The entries in the table are the Fermi velocity, net spin moment per atom and degree of spin polarisation near the Fermi level of 10 crystals that contain iron, computed with LDA in SIESTA. Before these calculations, the structures were relaxed with a different method, PBE. The mean atomic mass in the table is not a result of the calculations but follows directly from the chemical formula.

\begin{tabular}{lrrrrr}
\hline
crystal & structure & mean Fermi velocity (×10⁵ m/s) & mean atomic mass (u) & net moment per atom (μB) & degree of spin polarisation (\%) \\
\hline
TiFe2Mo & P4/mmm & 2.844 & 63.9 & 0.43 & 41 \\
FeCoNi2 & Pmm2 & 2.690 & 58.0 & 1.35 & 63 \\
FeNiPt2 & P4/mmm & 3.231 & 126.2 & 1.03 & 38 \\
FeCoPt2 & Pmmm & 2.834 & 126.2 & 1.38 & 62 \\
FePd & P4/mmm & 4.476 & 81.1 & 1.65 & 63 \\
FeCoPd2 & Pmm2 & 2.921 & 81.9 & 1.34 & 69 \\
FeCoPd2 & Cmmm & 2.696 & 81.9 & 1.39 & 73 \\
Fe2CoNi & Cm & 2.434 & 57.3 & 1.83 & 57 \\
MnFeNi2 & I-4m2 & 2.490 & 57.0 & 1.79 & 26 \\
FeHgPt2 & P4/mmm & 4.520 & 161.6 & 0.90 & 51 \\
\hline
\end{tabular}

Of the crystals listed, FeHgPt2 has the highest Fermi velocity, 4.520 ×10⁵ m/s, and Fe2CoNi the lowest, 2.434 ×10⁵ m/s. Crystals with a higher mean atomic mass tend to have a higher Fermi velocity as well, although the trend is not without exceptions. FeCoPt2 and FePd show that the rule can fail. The mean atomic mass is higher for FeCoPt2 (126.2 u) than for FePd (81.1 u), whereas the Fermi velocity is lower for FeCoPt2 (2.834 ×10⁵ m/s) than for FePd (4.476 ×10⁵ m/s). A further exception is found for FeCoPd2 (Cmmm) and TiFe2Mo. The mean atomic mass of FeCoPd2 (Cmmm) is higher (81.9 u against 63.9 u), yet its Fermi velocity is lower (2.696 ×10⁵ m/s against 2.844 ×10⁵ m/s). Averaged over the 5 crystals that contain cobalt, the Fermi velocity is 2.715 ×10⁵ m/s. For the remaining crystals the mean is 3.512 ×10⁵ m/s.